For 6 crystals that contain scandium, the density of states near the Fermi level and basal-plane Drude plasma energy were calculated with PBEsol using VASP, and the results are collected in the table.

| crystal | structure | DOS within 0.2 eV of the Fermi level (states/eV per atom) | basal-plane Drude plasma energy (eV) |
|---|---|---|---|
| ScZrN2 | R-3m | 0.2 | 6.600 |
| ScVN2 | R-3m | 0.5 | 4.529 |
| Sc2C | P-3m1 | 0.9 | 3.131 |
| Sc2AsO | R-3m | 0.4 | 4.030 |
| ScTiSi | P4/nmm | 0.9 | 3.241 |
| ScAu2 | I4/mmm | 0.4 | 4.778 |

Crystals with a higher basal-plane Drude plasma energy mostly had a lower density of states near the Fermi level. Comparing ScVN2 with Sc2AsO went against the tendency: the basal-plane Drude plasma energy of ScVN2 was higher (4.529 eV against 4.030 eV), yet its density of states near the Fermi level was higher (0.5 states/eV per atom against 0.4 states/eV per atom).